Table of computed distance to the site's neighbours and maximum gap near the Fermi level for point defects in crystals that contain selenium

This table gives calculated values of the distance to the site's neighbours and maximum gap near the Fermi level for 16 point defects in crystals that contain selenium. The calculations used PBEsol and were carried out in VASP.

| crystal | crystal structure | defect | mean distance to neighbours (Å) | max. gap near the Fermi level (eV) |
|---|---|---|---|---|
| SrSe | I4/mmm | La-doped, +3% biaxial strain in the (001) plane, cell of 32 atoms | 3.07 | 1.970 |
| WSe2 | – | P-doped, sheet, cell of 36 atoms | 2.44 | 1.606 |
| GaIn3Se4 | – | 8.33% Sn, sheet | 2.71 | 1.402 |
| NaBiSeS | R3m | Sr-doped, cell of 28 atoms | 3.00 | 1.196 |
| NbAg3Se4 | P-43m | Sb-doped, cell of 32 atoms | 2.70 | 1.128 |
| Zn5Se2S3 | R3m | 6.67% Ga | 2.50 | 1.087 |
| PdSeO4 | C2/c | 25% Ag | 2.14 | 1.063 |
| InTlSe2 | I4/mcm | 25% Zn | 3.34 | 0.938 |
| Zn5SeS4 | R3m | 25% P | 2.35 | 0.880 |
| NaCrSe2 | R-3m | 14.3% Mg | 2.69 | 0.824 |
| Hf3SeS5 | – | 5% As, sheet | 2.66 | 0.638 |
| Cd6SeS5 | Cm | 10% As | 2.58 | 0.619 |
| Mg4TeSeS2 | Imma | P-doped, cell of 32 atoms | 2.66 | 0.500 |
| MgHgTeSe | Pmm2 | 25% P | 2.49 | 0.366 |
| TiSn3SeS7 | Cm | Bi-doped, cell of 24 atoms | 2.74 | 0.315 |
| ZnCd2Te2Se | P3m1 | S-doped, cell of 24 atoms | 2.57 | 0.307 |

In the present set, the distance to the site's neighbours offers no clear indication of the maximum gap near the Fermi level. Taken as a group, the 3 crystals that contain tellurium reach a mean maximum gap near the Fermi level of 0.391 eV. The mean for the rest of the table is 1.051 eV.